The table below lists the maximum gap near the Fermi level, distance to the site's neighbours and change in volume per atom of 17 point defects in crystals that contain oxygen, all calculated with PBEsol in VASP 6.6.1.

| crystal | crystal structure | defect | max. gap near the Fermi level (eV) | mean distance to neighbours (Å) | change in volume (%) |
|---|---|---|---|---|---|
| Sr3HfTi2O9 | P-3m1 | Ni-doped, cell of 30 atoms | 1.220 | 1.88 | -2.4 |
| SrAs2O6 | P-31m | Ge-doped, cell of 27 atoms | 3.541 | 1.91 | 0.6 |
| SiO2 | P4_2/mnm | Ga-doped, cell of 24 atoms | 4.988 | 1.91 | 3.5 |
| CO2 | Ima2 | 12.5% P | 2.271 | 1.94 | 16.3 |
| ZnO | rock salt | Al-doped, cell of 32 atoms | 0.710 | 1.96 | 0.5 |
| TiO2 | I4_1/amd | 10% Sb | 2.414 | 1.98 | 2.0 |
| MgZn3O4 | P3m1 | Cu-doped, cell of 32 atoms | 0.544 | 1.98 | -0.2 |
| ZrO2 | P4_2/nmc | 25% Nb, −0.5% biaxial strain in the (001) plane | 3.255 | 1.99 | -0.7 |
| ScGaO3 | C2/m | 8.33% N | 2.174 | 2.03 | 1.0 |
| Al2O3 | R-3c | Ge-doped, cell of 40 atoms | 3.565 | 2.06 | 2.1 |
| AlGaO3 | R3c | In-doped, cell of 40 atoms | 3.610 | 2.14 | 1.8 |
| Ba2TiSnO6 | P4mm | 8.33% F | 1.983 | 2.23 | 4.1 |
| MgZnO2 | R3m | La-doped, cell of 32 atoms | 1.150 | 2.24 | 5.0 |
| Mg2ZnCdO4 | Pm | 25% Bi | 1.149 | 2.26 | 8.6 |
| LaNbO4 | C2/c | Y-doped, cell of 24 atoms | 3.574 | 2.38 | -2.8 |
| NaNbO3 | R3c | 25% Zn | 2.449 | 2.40 | -2.8 |
| Nb2O5 | Pmmn | 10% Cl | 1.763 | 2.51 | 7.4 |

No crystal in the table exceeds the maximum gap near the Fermi level of Ga-doped SiO2, at 4.988 eV, and none falls below that of Cu-doped MgZn3O4, at 0.544 eV. There is no clear trend linking maximum gap near the Fermi level and change in volume per atom among these crystals. Split the table in two. The 4 crystals that contain zinc average 0.888 eV in maximum gap near the Fermi level, the others 2.831 eV.